With PBEsol in VASP, we calculate the volume per atom, density of states near the Fermi level and density of 7 crystals that contain ruthenium and list them below.

```
crystal           volume per atom (Å³)  DOS within 0.2 eV of the Fermi level (states/eV per atom)  density (g/cm³)
Rh3Ru7 (P3m1)                     13.4                                                        1.0            12.61
RuAs (Pnma)                       14.9                                                        0.6             9.80
Fe2NiRu (R-3m)                    11.6                                                        1.2             9.72
NiPd3Ru2Si3 (Pm)                  13.2                                                        0.6             9.26
TiPtRu2Si4 (Pm)                   14.1                                                        0.3             8.19
Al5CuRu4 (P-6m2)                  13.7                                                        0.5             7.29
Ru2NClF2 (Pmmm)                   13.4                                                        0.5             5.98
```

The density ranges from 5.98 g/cm³ for Ru2NClF2 to 12.61 g/cm³ for Rh3Ru7. The density of states near the Fermi level and the density mostly go up together in this table. The tendency fails for Ru2NClF2 against TiPtRu2Si4: the density of states near the Fermi level of Ru2NClF2 is higher (0.5 states/eV per atom versus 0.3 states/eV per atom), and still its density is lower (5.98 g/cm³ versus 8.19 g/cm³).